## Values of band gaps calculated for crystals of space group C2

Listed below are the band gaps of 9 crystals of space group C2, as calculated with PBEsol using Quantum ESPRESSO 7.5. The geometries were not relaxed in these calculations but had been optimized earlier with PBE. Mean atomic masses were obtained from the chemical formulas rather than from the calculations.

| crystal | band gap (eV) | mean atomic mass (u) |
|---|---|---|
| TaNbC2 | 0.00 | 74 |
| ScTaAlGaSi2 | 0.00 | 63 |
| Si3Ge3N8 | 2.70 | 30 |
| Li2TaNbO6 | 3.80 | 38 |
| Li2HfWO6 | 3.44 | 47 |
| YScSi2O7 | 4.58 | 27 |
| HfSi2O6 | 4.98 | 37 |
| BaNaAgSnSe4 | 0.60 | 88 |
| Nb5O12 | 0.00 | 39 |

Where the band gap is larger, the mean atomic mass is mostly lower. One deviation from the trend is found when Li2TaNbO6 is compared with Si3Ge3N8: with a larger band gap (3.80 eV against 2.70 eV), Li2TaNbO6 nevertheless has a mean atomic mass that is higher (38 u against 30 u).

BaNaAgSnSe4 and ScTaAlGaSi2 constitute a further exception. The band gap of BaNaAgSnSe4 (0.60 eV) is larger than that of ScTaAlGaSi2 (0.00 eV), but its mean atomic mass (88 u) is higher than that of ScTaAlGaSi2 (63 u). Averaged over the 5 crystals that contain oxygen, the band gap is 3.36 eV. For the other crystals, the average is 0.83 eV.